The table below lists the mean nearest-neighbour distance and surface energy of 10 films that contain tellurium, all calculated with PET-MAD-S 1.6 in UPET 0.3.1.

\begin{tabular}{lrrrr}
\hline
crystal & crystal structure & film & mean nearest-neighbour distance (Å) & surface energy (J/m²) \\
\hline
Zn4CdTe4S(100) & Imm2 & 4.3 Å & 2.475 & 0.3 \\
Mg2ZnHgTe4(11-20) & R3m & 9.1 Å & 2.704 & 0.3 \\
As2Te3(100) & C2/m & 13.9 Å & 2.679 & 0.1 \\
Cd2TeSe(100) & P4/nmm & 4.2 Å & 2.679 & 0.3 \\
Zn5Te4Se(100) & I-4 & 18.9 Å & 2.520 & 0.6 \\
ZrTe(100) & Pnma & 7.4 Å & 2.861 & 1.1 \\
HgTe(10-10) & wurtzite & 4.0 Å & 2.758 & 0.1 \\
GaIn3Te4(100) & I-42m & 12.4 Å & 2.876 & 0.2 \\
MgPbTeSe(11-20) & R3m & 6.4 Å & 2.739 & 0.5 \\
LaSbTe(100) & P4/nmm & 4.4 Å & 3.031 & 0.5 \\
\hline
\end{tabular}

Knowing the surface energy of a crystal in this set says little about its mean nearest-neighbour distance.